The table below holds the minimum direct gap, electron affinity, ionisation energy and mean nearest-neighbour distance of 6 films with (11-20) faces, obtained from optB88-vdW calculations performed in SIESTA.

```
crystal             crystal structure                    film  minimum direct gap (eV)  electron affinity (eV)  ionisation energy (eV)  mean nearest-neighbour distance (Å)
CsSbF6(11-20)                     R-3                   7.6 Å                      4.5                   5.183                   9.619                                2.092
MgZnSe2(11-20)                      –  8 Å, Se at the surface                      2.5                   3.783                   6.239                                2.489
Mg2Zn2TeSe3(11-20)                  –  8 Å, Te at the surface                      2.4                   3.702                   6.087                                2.517
NaBiS2(11-20)                    R-3m                   4.1 Å                      2.4                   2.660                   4.845                                2.630
Si3C(11-20)                      P3m1                   6.8 Å                      0.6                   4.540                   4.716                                2.003
BaHfN2(11-20)                     R3m                   7.3 Å                      0.5                   1.959                   2.474                                2.140
```

At the extremes of electron affinity lie CsSbF6(11-20), with 5.183 eV, and BaHfN2(11-20), with 1.959 eV. In most cases, the ionisation energy is higher where the electron affinity is larger. The trend does not hold for Si3C(11-20) and Mg2Zn2TeSe3(11-20). Although the electron affinity of Si3C(11-20) is larger (4.540 eV versus 3.702 eV), its ionisation energy, 4.716 eV, is lower than that of Mg2Zn2TeSe3(11-20), 6.087 eV.